# Crystals with the Heusler structure: net spin moment per atom, lattice parameter a and density

I calculated the net spin moment per atom, lattice parameter a and density of 11 crystals with the Heusler structure with LDA. The program used was SIESTA 5.4.2. The results are collected in the table. Unlike the other values, the mean atomic mass is not a result of the calculations. It is taken from the formula.

| crystal | net moment per atom (μB) | mean atomic mass (u) | a (Å) | density (g/cm³) |
|---|---|---|---|---|
| MnBe2Co | 0.723 | 32.97 | 5.17 | 6.33 |
| MnAlRu2 | 0.538 | 71.02 | 5.87 | 9.35 |
| MnNi2Sn | 0.946 | 72.76 | 5.89 | 9.47 |
| CoCu2Sn | 0.124 | 76.18 | 5.92 | 9.76 |
| Co2NiSn | 0.480 | 73.82 | 5.80 | 10.06 |
| Al2CoPt | 0.182 | 76.99 | 5.86 | 10.17 |
| FeRu2Sn | 0.995 | 94.17 | 6.12 | 10.90 |
| Mn2AuPd | 2.059 | 103.32 | 6.16 | 11.75 |
| Hf2CoPd | 0.000 | 130.58 | 6.33 | 13.65 |
| FeIr2Sn | 0.886 | 139.75 | 6.18 | 15.70 |
| FeOs2Sn | 0.884 | 138.75 | 6.16 | 15.79 |

The lattice parameter a does not show a clear connection to the net spin moment per atom here. The mean net spin moment per atom differs between two groups. It is 0.302 μB for the 5 crystals that contain cobalt. It is 1.051 μB for the others.